Crystals of space group R-3c that contain oxygen, calculated net spin moments per atom

Listed are 8 crystals of space group R-3c that contain oxygen with their net spin moments per atom, as calculated with LDA in SIESTA. Before the calculations, each structure was relaxed with PBEsol. Mean atomic masses are taken from the formulas, not from the calculations.

```
crystal    mean atomic mass (u)  net moment per atom (μB)
Mn2O3                        32                     0.802
FeCO3                        23                     0.800
CoCO3                        24                     0.600
Fe2O3                        32                     0.404
NaSr3IrO6                    52                     0.121
Sr3LiIrO6                    51                     0.116
CrBO3                        22                     0.000
FeBO3                        23                     0.000
```

Across these crystals, the net spin moment per atom gives no clear indication of the mean atomic mass.